**The bulk modulus and Young's modulus of crystals of space group Imm2**

The following table gives the calculated bulk modulus and Young's modulus of 18 crystals of space group Imm2. The calculations were carried out with Stillinger-Weber in LAMMPS 22 Jul 2025.

| crystal | bulk modulus (GPa) | Young's modulus (GPa) |
|---|---|---|
| Zn7SeS6 | 80.0 | 70 |
| Zn3Cd2TeS4 | 75.9 | 77 |
| Zn2CdHg2S5 | 72.8 | 74 |
| Zn3Cd4S7 | 70.0 | 92 |
| ZnCd2S3 | 65.4 | 87 |
| ZnCd4S5 | 63.1 | 93 |
| Hg3SeS2 | 62.3 | 60 |
| ZnCd4Se2S3 | 61.7 | 87 |
| ZnCd2Se3 | 57.3 | 77 |
| Cd2HgSe2S | 56.6 | 75 |
| Hg3TeSeS | 51.2 | 46 |
| ZnCd2Te2Se | 50.6 | 61 |
| Cd5Te2Se2S | 49.0 | 67 |
| ZnHg2Te2Se | 48.8 | 46 |
| CdHg2Te2S | 47.4 | 49 |
| Zn2Hg3Te5 | 47.1 | 45 |
| Cd3HgTe3S | 46.6 | 55 |
| Cd3Te2Se | 45.9 | 59 |

At one end of the range lies Zn7SeS6, with a bulk modulus of 80.0 GPa, and at the other end lies Cd3Te2Se, with a bulk modulus of 45.9 GPa. The bulk modulus tends to be higher where the Young's modulus is higher. An exception is provided by ZnCd4Se2S3 and Zn7SeS6. The Young's modulus is higher for ZnCd4Se2S3, at 87 GPa compared with 70 GPa, yet the bulk modulus of ZnCd4Se2S3 is lower, at 61.7 GPa compared with 80.0 GPa.